Worked example: formation energy and volume per atom of crystals that contain silicon

Consider the 17 crystals that contain silicon in the table below, whose formation energy and volume per atom have been obtained from PET-OMAD-S calculations run in UPET.

| crystal | structure | formation energy (eV/atom) | volume per atom (Å³) |
|---|---|---|---|
| GaCu2Si2B | P-6m2 | 0.6155 | 13.6 |
| OsSi | P6_3/mmc | 0.4715 | 17.1 |
| Si2Sn | I-4m2 | 0.1297 | 24.4 |
| Si3GeC2 | Cmc2_1 | 0.0890 | 13.1 |
| ZrSiC2 | R3m | 0.0449 | 13.2 |
| SiGe2Sn | I-42d | 0.0370 | 24.5 |
| SiGe7 | Pmn2_1 | 0.0099 | 22.3 |
| Cu2HgSiTe4 | I-42m | -0.0682 | 27.5 |
| ZnSiAs2 | P3m1 | -0.0696 | 21.7 |
| VW3Si4 | Pmm2 | -0.1884 | 14.2 |
| TiW2Si3Ge3 | Cm | -0.2993 | 14.3 |
| CaAl2Si2 | P-3m1 | -0.3028 | 20.6 |
| HfTa3Si4 | Pmm2 | -0.3867 | 16.1 |
| HfWSi | Ima2 | -0.4845 | 16.0 |
| TiV4Si3 | I4/mcm | -0.6313 | 13.0 |
| La2AlPtSi2 | Imm2 | -0.9139 | 22.0 |
| ScPdSi | Pnma | -1.0683 | 16.1 |

Of all the crystals in the table, Cu2HgSiTe4 has the largest volume per atom, 27.5 Å³, and TiV4Si3 the smallest, 13.0 Å³. Sorting the crystals by formation energy leaves the volume per atom scattered, so within this table the two are not clearly related.

It should be kept in mind that such calculations cannot tell us whether every one of these crystals can be made. Some are known only on paper.